The table lists surface energy and mean nearest-neighbour distance for 10 films that contain silicon, calculated with SevenNet-0 in SevenNet 0.13.0.

| crystal | crystal structure | film | surface energy (J/m²) | mean nearest-neighbour distance (Å) |
|---|---|---|---|---|
| SiO2(0001) | P3_221 | 9.2 Å | 2.2 | 1.599 |
| Si3N4(0001) | P6_3/m | 7.3 Å | 2.7 | 1.678 |
| SnSiO4(110) | C222_1 | 10.5 Å | 0.5 | 1.701 |
| In2Si2O7(110) | C2/m | 5.2 Å | 0.8 | 1.737 |
| SiGeC(010) | C2/m | 6.9 Å | 0.5 | 1.772 |
| ZrSiO4(100) | I-4m2 | 7.4 Å | 0.4 | 1.815 |
| NiPtSi(100) | I-4m2 | 3.9 Å | 1.4 | 2.322 |
| CoNiSi2(110) | Pmm2 | 4.3 Å | 1.1 | 2.325 |
| NiPtSiGe(100) | Pmn2_1 | 3.5 Å | 1.0 | 2.352 |
| Ta2WSi6(001) | C222 | 13.0 Å | 1.6 | 2.552 |

Si3N4(0001) has the highest surface energy at 2.7 J/m². ZrSiO4(100) has the lowest surface energy at 0.4 J/m². In this set, surface energy does not follow mean nearest-neighbour distance in any clear way. Si3N4(0001) and SnSiO4(110) have nearly equal mean nearest-neighbour distance (1.678 Å, 1.701 Å) but clearly different surface energy (2.7 J/m², 0.5 J/m²).